## Point defects in crystals that contain indium: gap between filled and empty levels and maximum atomic spin moment

Each row of the table is one of 7 point defects in crystals that contain indium. The columns hold gap between filled and empty levels and maximum atomic spin moment. These were obtained from calculations with HSE03 in VASP 6.6.1. Before these calculations, the structures had been relaxed with PBE.

| crystal | crystal structure | defect | gap between filled and empty levels (eV) | max. spin moment of an atom (μB) |
|---|---|---|---|---|
| AlInP2 | P3m1 | Si-doped, cell of 36 atoms | 0.25 | 0.13 |
| YAlIn2N4 | P3m1 | In vacancy (site 2 of 2), +1.5% biaxial strain in the (0001) plane, cell of 31 atoms | 0.78 | 0.55 |
| Ga4In2SeS5 | – | Cd-doped, sheet, cell of 36 atoms | 0.76 | 0.18 |
| InAs | zinc blende | As vacancy, cell of 31 atoms | 0.00 | 0.03 |
| Ga3InN4 | P3m1 | N vacancy (site 1 of 4), cell of 31 atoms | 0.00 | 0.10 |
| AlInO3 | P6_3/mmc | In vacancy, cell of 29 atoms | 0.16 | 0.32 |
| In5As3P2 | R3m | As vacancy (site 2 of 3), cell of 29 atoms | 0.00 | 0.09 |

As a rule, the maximum atomic spin moment is larger in crystals whose gap between filled and empty levels is larger. Compare Si-doped AlInP2 with the In vacancy in AlInO3. The gap between filled and empty levels is 0.25 eV for Si-doped AlInP2 and 0.16 eV for the In vacancy in AlInO3, so it is larger for Si-doped AlInP2. The maximum atomic spin moment is 0.13 μB for Si-doped AlInP2 and 0.32 μB for the In vacancy in AlInO3, which is smaller for Si-doped AlInP2.